### Table of electron affinity, band gap and ionisation energy for films with (100) faces

The table holds calculated electron affinity, band gap and ionisation energy for 11 films with (100) faces. The method was HSE06@PBE, and the program was GPAW. Structure relaxation was done earlier, with PBE.

```
crystal	crystal structure	film	electron affinity (eV)	band gap (eV)	ionisation energy (eV)
CsClO3(100)	Pmn2_1	6.6 Å	0.884	6.55	7.438
GaPSe4(100)	I-4	9.0 Å	4.342	2.10	6.445
Cd2HgTe3(100)	I-4m2	7.1 Å	3.830	1.76	5.592
SiO2(100)	Pna2_1	5.1 Å	2.308	7.47	9.774
Sr2MgB2O6(100)	C2/m	12.0 Å	0.944	4.82	5.761
LaNbSi2O8(100)	I-4m2	6.9 Å	3.917	4.40	8.315
In3AsP2(100)	I-4m2	8.5 Å	3.862	1.59	5.452
Al10Ga5As9P6(100)	–	10 Å, P at the surface	4.175	1.56	5.735
AlGa2As3(100)	Imm2	6.1 Å	4.571	0.95	5.518
SnO2(100)	rutile	9.7 Å	6.510	2.97	9.421
LiBeAs(100)	–	9 Å, Li at the surface	2.864	1.70	4.562
```

The ionisation energy and the band gap mostly rise together. A crystal with a higher ionisation energy usually has a larger band gap. The trend has exceptions. One is Al10Ga5As9P6(100). Its ionisation energy is 5.735 eV, above the 4.562 eV of LiBeAs(100). But its band gap, 1.56 eV, is smaller than the 1.70 eV of LiBeAs(100). Split the table in two. The 5 crystals that contain oxygen have a mean ionisation energy of 8.142 eV. The rest have 5.551 eV. The ionisation energy of Sr2MgB2O6(100) is 5.761 eV, close to the 5.735 eV of Al10Ga5As9P6(100). The band gap, however, is 4.82 eV for Sr2MgB2O6(100) and 1.56 eV for Al10Ga5As9P6(100).